## Point defects in crystals that contain oxygen: maximum atomic spin moment and gap between filled and empty levels

The values below are calculated with LDA in VASP and cover the maximum atomic spin moment and gap between filled and empty levels of 10 point defects in crystals that contain oxygen. The structures come from a prior relaxation with HSE06.

| crystal | crystal structure | defect | max. spin moment of an atom (μB) | gap between filled and empty levels (eV) |
|---|---|---|---|---|
| LiC2O2 | C2/m | P-doped, cell of 50 atoms | 0.18 | 0.46 |
| Ca2Ga2O5 | Ima2 | P-doped, cell of 36 atoms | 0.28 | 0.27 |
| HfO2 | P2_1/c | As-doped, cell of 24 atoms | 0.31 | 0.27 |
| Al2O3 | Pbcn | Hg-doped, cell of 40 atoms | 0.22 | 0.22 |
| BeO | P4_2/mnm | Au-doped, cell of 64 atoms | 0.46 | 0.12 |
| LuVO4 | I4_1/amd | 12.5% P | 0.30 | 0.08 |
| Ca2PtO4 | Pbam | F-doped, cell of 28 atoms | 0.52 | 0.03 |
| AlWO4 | C2/m | Br-doped, cell of 36 atoms | 0.27 | 0.00 |
| TiO2 | I4_1/amd | Y-doped, cell of 54 atoms | 0.15 | 0.00 |
| Bi2SiO5 | Cmc2_1 | Sb-doped, cell of 32 atoms | 0.17 | 0.00 |

With 0.52 μB, F-doped Ca2PtO4 tops the table in maximum atomic spin moment, and Y-doped TiO2 comes last with 0.15 μB. No consistent trend links the maximum atomic spin moment to the gap between filled and empty levels among the crystals listed.